## Notes on work function and density of states near the Fermi level in films with (10-10) faces

Calculated work function and density of states near the Fermi level for 12 films with (10-10) faces (PBEsol, the unnamed code).

```json
[
  {"crystal": "Pd(10-10)", "crystal structure": "–", "film": "9 Å, Pd at the surface", "work function (eV)": 5.297, "DOS within 0.2 eV of the Fermi level (states/eV per atom)": 1.66},
  {"crystal": "Os(10-10)", "crystal structure": "hcp", "film": "14.2 Å", "work function (eV)": 5.228, "DOS within 0.2 eV of the Fermi level (states/eV per atom)": 0.95},
  {"crystal": "Ni(10-10)", "crystal structure": "hcp", "film": "12.7 Å", "work function (eV)": 5.096, "DOS within 0.2 eV of the Fermi level (states/eV per atom)": 1.89},
  {"crystal": "NiCu(10-10)", "crystal structure": "R-3m", "film": "3.6 Å", "work function (eV)": 4.929, "DOS within 0.2 eV of the Fermi level (states/eV per atom)": 1.28},
  {"crystal": "TiCrSb2(10-10)", "crystal structure": "P-3m1", "film": "7.0 Å", "work function (eV)": 4.754, "DOS within 0.2 eV of the Fermi level (states/eV per atom)": 0.68},
  {"crystal": "Pd3PtTe4(10-10)", "crystal structure": "–", "film": "7 Å, Te at the surface", "work function (eV)": 4.689, "DOS within 0.2 eV of the Fermi level (states/eV per atom)": 0.49},
  {"crystal": "Al5Ru3Ge(10-10)", "crystal structure": "–", "film": "15 Å, Ge at the surface", "work function (eV)": 4.607, "DOS within 0.2 eV of the Fermi level (states/eV per atom)": 0.60},
  {"crystal": "PdPt2Sn6(10-10)", "crystal structure": "P-3m1", "film": "3.9 Å", "work function (eV)": 4.557, "DOS within 0.2 eV of the Fermi level (states/eV per atom)": 0.48},
  {"crystal": "MnInCu4(10-10)", "crystal structure": "P6_3mc", "film": "8.4 Å", "work function (eV)": 4.496, "DOS within 0.2 eV of the Fermi level (states/eV per atom)": 0.43},
  {"crystal": "MnAl2Si(10-10)", "crystal structure": "P6_3/mmc", "film": "6.9 Å", "work function (eV)": 4.434, "DOS within 0.2 eV of the Fermi level (states/eV per atom)": 0.61},
  {"crystal": "Mn2P(10-10)", "crystal structure": "P-62m", "film": "20.8 Å", "work function (eV)": 4.422, "DOS within 0.2 eV of the Fermi level (states/eV per atom)": 0.87},
  {"crystal": "TaNbC2(10-10)", "crystal structure": "R-3m", "film": "5.4 Å", "work function (eV)": 4.195, "DOS within 0.2 eV of the Fermi level (states/eV per atom)": 0.39}
]
```

Range of work function: from 4.195 eV for TaNbC2(10-10) up to 5.297 eV for Pd(10-10). Where the work function is larger, the density of states near the Fermi level tends to be higher as well. Against the trend, Pd3PtTe4(10-10) has a density of states near the Fermi level of 0.49 states/eV per atom, lower than the 0.87 states/eV per atom of Mn2P(10-10), even though its work function of 4.689 eV is larger than the 4.422 eV of Mn2P(10-10). Mean work function: 4.451 eV for the 3 crystals that contain manganese, 4.817 eV for the rest.